# Calculated densities of states near the Fermi level of crystals that contain nickel

The following table gives the densities of states near the Fermi level of 12 crystals that contain nickel, as calculated with r2SCAN+rVV10 in VASP 6.6.1. The calculations used structures that had previously been relaxed with PBE. The mean atomic mass required no calculation of the crystal and was obtained from the formula alone.

<table>
<tr><th>crystal</th><th>structure</th><th>DOS within 0.2 eV of the Fermi level (states/eV per atom)</th><th>mean atomic mass (u)</th></tr>
<tr><td>Ni3N</td><td>P6_322</td><td>0.555</td><td>47.5</td></tr>
<tr><td>Ni2PdPt</td><td>P2/m</td><td>0.630</td><td>104.7</td></tr>
<tr><td>Al3NiRu</td><td>I4mm</td><td>0.302</td><td>48.1</td></tr>
<tr><td>LaNi2P2</td><td>I4/mmm</td><td>0.367</td><td>63.6</td></tr>
<tr><td>In3NiAg</td><td>P3m1</td><td>0.257</td><td>102.2</td></tr>
<tr><td>Al4NiRhIr2</td><td>P4mm</td><td>0.395</td><td>81.7</td></tr>
<tr><td>NiPtGe2</td><td>P2_1/m</td><td>0.359</td><td>99.8</td></tr>
<tr><td>InNi2Sb</td><td>Pmma</td><td>0.431</td><td>88.5</td></tr>
<tr><td>Ni2PdPtSi4</td><td>Pm</td><td>0.283</td><td>66.4</td></tr>
<tr><td>La2ZnNiSb4</td><td>P-4m2</td><td>0.317</td><td>111.1</td></tr>
<tr><td>NiRuSiGe</td><td>P2_1/m</td><td>0.306</td><td>65.1</td></tr>
<tr><td>Ga2Ni3Sn2</td><td>Cm</td><td>0.455</td><td>79.0</td></tr>
</table>

Within this set of crystals, the density of states near the Fermi level and the mean atomic mass showed no clear connection. The density of states near the Fermi level ranged from 0.257 states/eV per atom for In3NiAg to 0.630 states/eV per atom for Ni2PdPt.